Here we turn to 9 films with (100) faces that contain tellurium. Their band gap and surface energy, as listed in the table, come from calculations with PBEsol performed in GPAW.

```
crystal          crystal structure    film  band gap (eV)  surface energy (J/m²)
Mg2Zn3Te5(100)                Imm2   8.8 Å            2.1                   0.33
AgAuTe(100)                   Cmcm   4.4 Å            1.9                   0.32
Cd5TeSe2S2(100)               Imm2   6.4 Å            1.6                   0.37
ZnCd2Te3(100)                I-4m2   9.0 Å            1.5                   0.29
BaHfTe3(100)                  Pnma   8.0 Å            0.9                   0.38
TeSe5(100)                      C2  21.0 Å            0.5                   0.36
HfGeTe(100)                 P4/nmm   7.7 Å            0.0                   1.33
Ag2SnTe3(100)                 Imm2   9.1 Å            0.0                   0.28
Pd2TeSe3(100)                 P2_1  12.6 Å            0.0                   0.36
```

Across these crystals, band gap and surface energy appear to vary independently of one another.